### A table of crystals of four elements with their minimum direct gaps

For 8 crystals of four elements, the minimum direct gaps were calculated with LDA+U, using VASP, and are collected in the table that follows. All structures entered the calculations in the form obtained from an earlier relaxation with PBEsol. The mean atomic mass requires no calculation of the kind described above, since it is fixed by the formula.

| crystal | structure | mean atomic mass (u) | minimum direct gap (eV) |
|---|---|---|---|
| BaTi2PbO6 | P4/mmm | 54 | 2.4 |
| Ba2ZrTiO6 | P4/mmm | 51 | 2.5 |
| ZrTiPb2O6 | P4mm | 65 | 2.8 |
| BaZr2PbO6 | P4/mmm | 62 | 3.4 |
| BaHf2PbO6 | P4/mmm | 80 | 3.5 |
| ZrTi2Pb3O9 | Cm | 64 | 2.8 |
| Cs2CuSbF6 | P4/mmm | 57 | 1.0 |
| ZrTiSn2O6 | P4/mmm | 47 | 1.5 |

The largest minimum direct gap in the table belongs to BaHf2PbO6 (3.5 eV), the smallest to Cs2CuSbF6 (1.0 eV). A larger minimum direct gap is generally accompanied by a higher mean atomic mass in this table. The tendency does not hold in every case. Compare Ba2ZrTiO6 and Cs2CuSbF6: the former has the larger minimum direct gap (2.5 eV against 1.0 eV), but its mean atomic mass is lower (51 u against 57 u).